Calculated band gaps are given here for 10 crystals of space group I4mm that contain oxygen. The method is LAK, and the program is VASP. Before these calculations, all structures were relaxed with PBEsol. Mean atomic masses come from the chemical formula alone.

```
crystal    band gap (eV)  mean atomic mass (u)
RuWO5              0.000                 52.13
BaSrRuO4           0.000                 55.72
IrWO5              0.000                 65.15
GdInCuO4           0.000                 57.09
TiNbSn2O6          0.000                 47.42
HfMoO5             1.419                 50.63
ZrTiPb2O6          2.823                 64.95
TiSnPb2O6          3.198                 67.70
LaMgScO4           3.357                 38.88
Ba3ZrHfO7          3.958                 66.14
```

No clear link between the band gap and the mean atomic mass appears in these data.